# Results for crystals of space group C2/m: formation energy, density and mean nearest-neighbour distance

For 11 crystals of space group C2/m, the formation energy, density and mean nearest-neighbour distance were calculated with MACE-MPA-0 using MACE 0.3.16, and the results are gathered in the following table. Whereas the other quantities were calculated, the mean atomic mass is obtained directly from the formula of each crystal. Calculations of this kind cannot show whether all of these crystals can actually be made, and some of them exist only on paper.

```
crystal      mean atomic mass (u)  formation energy (eV/atom)  density (g/cm³)  mean nearest-neighbour distance (Å)
Sc3Ga4InO12                 36.03                      -2.595            5.192                                 1.99
Mg3Zn2S5                    36.40                      -1.050            3.506                                 2.57
Y2HfTiO7                    46.92                      -3.584            4.885                                 1.97
Ca2LaTaO6                   49.60                      -3.257            5.627                                 2.12
Al4Ag3                      61.65                      -0.052            6.113                                 2.71
NiCu5                       62.74                       0.005            8.817                                 2.55
HfO2                        70.16                      -3.688            7.882                                 2.00
SrLaGa8                     78.43                      -0.475            6.120                                 2.74
ZrTa5C6                     89.00                      -0.707           12.926                                 2.23
MnNi2Pt                     91.85                      -0.112           11.788                                 2.59
Ti2Co3Pt2Ir                106.86                      -0.535           13.027                                 2.65
```

Of all the crystals listed, Ti2Co3Pt2Ir shows the highest density (13.027 g/cm³), while the lowest density belongs to Mg3Zn2S5 (3.506 g/cm³). Looking across the table, the density is mostly higher where the mean atomic mass is higher, even if this does not hold for every pair of crystals. The comparison between SrLaGa8 and NiCu5 does not fit this picture. The mean atomic mass of SrLaGa8 is 78.43 u, higher than the 62.74 u of NiCu5, but the density of SrLaGa8 is lower, at 6.120 g/cm³ compared with 8.817 g/cm³. Since density is the mean atomic mass divided by the volume per atom, the larger room taken by each atom in SrLaGa8, 21.3 Å³ against 11.8 Å³ for NiCu5, makes it the less dense of the two despite its heavier atoms. For the 4 crystals that contain oxygen, the density averages 5.896 g/cm³, whereas for the remaining crystals it averages 8.900 g/cm³.